### Crystals that contain silicon, computed volume per atom and density

The table lists the volume per atom and density of 8 crystals that contain silicon, calculated with PET-MAD-S 1.6 in UPET 0.3.1. The mean atomic mass requires no calculation beyond the formula.

| crystal | mean atomic mass (u) | volume per atom (Å³) | density (g/cm³) |
|---|---|---|---|
| ZnSiO3 (R-3) | 28 | 8.95 | 5.250 |
| Sc2ZnSiO6 (I4/m) | 28 | 9.71 | 4.777 |
| Si3SnC4 (P3m1) | 31 | 11.76 | 4.430 |
| CoNiSi4 (C2/m) | 38 | 12.65 | 5.032 |
| Si2GeO6 (C2) | 25 | 12.99 | 3.192 |
| Si3GeSnC3 (Pmm2) | 39 | 13.51 | 4.788 |
| ZrPdSi2 (Pmn2_1) | 63 | 15.62 | 6.746 |
| Si3Ge5 (P3m1) | 56 | 21.74 | 4.272 |

A larger volume per atom mostly goes with a higher mean atomic mass in this table. Si2GeO6 runs against this: its volume per atom is larger than that of Si3SnC4 (12.99 Å³ against 11.76 Å³), yet its mean atomic mass is lower (25 u against 31 u).